Calculated band gap and density of crystals that contain magnesium

For this exercise, the band gap and density of 10 crystals that contain magnesium were calculated with r2SCAN, using VASP, and collected in the table below. Unlike the other columns, the mean atomic mass was not calculated but taken from the chemical formula.

```
crystal              mean atomic mass (u)  band gap (eV)  density (g/cm³)
Mg4AgAu3 (Im-3m)                    99.50            0.0             9.45
Mg2Fe3Co3C2 (P-4m2)                 41.70            0.0             6.13
MgZn5O6 (P3m1)                      37.27            1.5             5.22
MgCdSe2 (P-6m2)                     73.66            0.8             4.66
BaMgS2O7 (Ama2)                     30.70            0.9             4.04
MgGeO2 (Pnma)                       32.23            1.4             4.00
Mg3Ni3P4 (P-43m)                    37.29            0.0             3.86
Mg2ZnS3 (P-3m1)                     35.03            2.1             3.40
CaMg4PbS6O24 (P-3)                  25.58            5.6             3.38
MgBe2N2 (P-3m1)                     14.07            4.8             3.08
```

When the crystals were compared by band gap and by mean atomic mass, a larger band gap was mostly matched by a lower mean atomic mass. One exception was MgZn5O6. Its band gap of 1.5 eV was larger than the 0.9 eV of BaMgS2O7, but its mean atomic mass of 37.27 u was higher than the 30.70 u of BaMgS2O7.